# Results for crystals that contain chromium: shortest interatomic distances

The table below gives the shortest interatomic distances of 12 crystals that contain chromium, as calculated with PBEsol in the unnamed plane-wave code. No calculation was needed for the mean atomic mass, since it follows from the formula.

```
crystal,structure,shortest distance (Å),mean atomic mass (u)
SrCrO3,cubic perovskite,1.89,38
CrIr3,Cu3Au type,2.67,157
CrB4,Immm,1.72,19
Sr2CrO4,I4/mmm,1.88,42
Cr2As,P4/nmm,2.40,60
CrSe,CsCl type,2.78,65
CrO3,ReO3 type,1.78,25
AlCr3B4,Pmmm,1.73,28
CrSe2,Fm-3m,2.63,70
Cr2FeS4,C2/m,2.23,41
CrGe,rock salt,2.47,62
Cr2AlB2,Cmmm,1.75,31
```

The largest shortest interatomic distance in the table is found for CrSe (2.78 Å), and the smallest for CrB4 (1.72 Å). A tendency can be seen for the mean atomic mass to be higher where the shortest interatomic distance is larger. This does not hold for SrCrO3 and Sr2CrO4. The shortest interatomic distance of SrCrO3 is larger (1.89 Å against 1.88 Å), but its mean atomic mass is lower, at 38 u against 42 u.